### Results for crystals that contain antimony: density and minimum direct gap

Below are 6 crystals that contain antimony. Their density and minimum direct gap come from calculations with rev-vdW-DF2, run in VASP.

```
crystal      structure  density (g/cm³)  minimum direct gap (eV)
SbSBr             Pnma             4.87                    1.759
Sn2SbS2I3         Cmcm             5.55                    0.668
LaGe2SbTe5        P3m1             6.11                    0.668
Ge2BiSb3S8          Cm             4.92                    0.227
PbBi2Sb2Te7       P3m1             7.22                    0.199
Sn2BiSb3Te8         Pm             6.58                    0.151
```

The density and the minimum direct gap tend to move in opposite directions. A crystal with a higher density usually has a smaller minimum direct gap. The tendency does not hold everywhere. Take LaGe2SbTe5 and Ge2BiSb3S8. The density of LaGe2SbTe5 is 6.11 g/cm³ and that of Ge2BiSb3S8 is 4.92 g/cm³, so LaGe2SbTe5 has the higher density. Even so, the minimum direct gap of LaGe2SbTe5 is larger than that of Ge2BiSb3S8, 0.668 eV compared with 0.227 eV. For the minimum direct gap, the two ends of the range are SbSBr and Sn2BiSb3Te8. SbSBr sits at the top with 1.759 eV, and Sn2BiSb3Te8 sits at the bottom with 0.151 eV.